Results for single layers: electron affinity, band gap and ionisation energy

The table lists the electron affinity, band gap and ionisation energy of 9 single layers, calculated with WC in GPAW 26.7.0. Relaxation of the crystal structures had been done with r2SCAN before the present calculations.

```json
[
  {"crystal": "Sb2Te3", "electron affinity (eV)": 4.24, "band gap (eV)": 0.646, "ionisation energy (eV)": 4.9},
  {"crystal": "Sb2Se3", "electron affinity (eV)": 4.44, "band gap (eV)": 0.743, "ionisation energy (eV)": 5.2},
  {"crystal": "Bi2Se3", "electron affinity (eV)": 4.58, "band gap (eV)": 1.045, "ionisation energy (eV)": 5.6},
  {"crystal": "GeAs", "electron affinity (eV)": 3.60, "band gap (eV)": 1.553, "ionisation energy (eV)": 5.2},
  {"crystal": "Al2TeSe", "electron affinity (eV)": 3.48, "band gap (eV)": 1.787, "ionisation energy (eV)": 5.3},
  {"crystal": "SiAs", "electron affinity (eV)": 3.54, "band gap (eV)": 1.815, "ionisation energy (eV)": 5.4},
  {"crystal": "AlSe", "electron affinity (eV)": 3.31, "band gap (eV)": 1.986, "ionisation energy (eV)": 5.3},
  {"crystal": "CdPb2Br6", "electron affinity (eV)": 3.97, "band gap (eV)": 2.913, "ionisation energy (eV)": 6.9},
  {"crystal": "CdBr2", "electron affinity (eV)": 4.00, "band gap (eV)": 3.238, "ionisation energy (eV)": 7.2}
]
```

Crystals with a higher ionisation energy tend to have a larger band gap as well, though not without exception. Compare Bi2Se3 and AlSe: the first has the higher ionisation energy, 5.6 eV against 5.3 eV, but its band gap is smaller, 1.045 eV against 1.986 eV.